### Defect formation energy and maximum shift of a host atom of hydrogen interstitials in crystals that contain silicon

The defect formation energy and maximum shift of a host atom of 12 hydrogen interstitials in crystals that contain silicon follow. They were calculated with SevenNet, using SevenNet-l3i5.

| crystal | crystal structure | defect | defect formation energy (eV) | max. shift of a host atom (Å) |
|---|---|---|---|---|
| Si2GeO6 | C2 | H interstitial, cell of 37 atoms | 1.353 | 0.3 |
| SiO2 | P4_2/mnm | H interstitial, cell of 25 atoms | 1.744 | 0.2 |
| SiGe5N8 | Pm | H interstitial, cell of 29 atoms | 0.726 | 0.3 |
| SiGe7 | Amm2 | H interstitial, cell of 33 atoms | 0.849 | 0.4 |
| SiSnC2 | P3m1 | H interstitial, cell of 33 atoms | 0.572 | 0.3 |
| SiGe | Pm | H interstitial, cell of 33 atoms | 0.755 | 0.4 |
| ZnSiO3 | C2/m | H interstitial, cell of 31 atoms | 0.904 | 0.2 |
| Si3Ge3N8 | P-6 | H interstitial, cell of 29 atoms | 0.545 | 0.2 |
| Si3N4 | P6_3/m | H interstitial, cell of 29 atoms | 1.218 | 0.2 |
| BaEuSi4 | P-3m1 | H interstitial, cell of 25 atoms | -0.117 | 0.2 |
| Si5Ge | C2/m | H interstitial, cell of 25 atoms | 0.969 | 0.4 |
| NiSi | P2_13 | H interstitial, cell of 33 atoms | 1.038 | 0.2 |

No consistent relation between the defect formation energy and the maximum shift of a host atom appears in this set. The defect formation energy ranges from -0.117 eV for the H interstitial in BaEuSi4 to 1.744 eV for the H interstitial in SiO2. For the 3 crystals that contain oxygen, the defect formation energy averages 1.334 eV. The remaining crystals average 0.728 eV.